# Crystals of two elements: formation energy, mean nearest-neighbour distance and minimum direct gap

This page collects calculated formation energy, mean nearest-neighbour distance and minimum direct gap for 7 crystals of two elements. The calculations were carried out in VASP at the PBE level. The mean atomic mass is not a calculated result but follows from the formula.

```
crystal	structure	mean atomic mass (u)	formation energy (eV/atom)	mean nearest-neighbour distance (Å)	minimum direct gap (eV)
CsI	rock salt	130	-1.67	3.93	3.86
In7Te10	R32	122	-0.32	2.82	0.88
CuCl	rock salt	49	-0.23	2.57	1.76
GeO2	Pa-3	35	-1.39	1.95	0.76
NaCl	rock salt	29	-1.83	2.85	5.00
TiO2	Pbcn	27	-3.04	1.88	2.62
BeO	rock salt	13	-2.28	1.82	8.28
```

For CuCl, a formation energy of -0.23 eV/atom is calculated, which is the highest in the table. The lowest formation energy is that of TiO2, -3.04 eV/atom. Crystals with a higher formation energy tend to have a higher mean atomic mass as well. CuCl and CsI go against this. Although the formation energy of CuCl (-0.23 eV/atom) is higher than that of CsI (-1.67 eV/atom), a lower mean atomic mass is obtained for CuCl: 49 u against 130 u. Among the listed crystals, 3 contain oxygen. Their mean formation energy is -2.24 eV/atom, against -1.01 eV/atom for the others.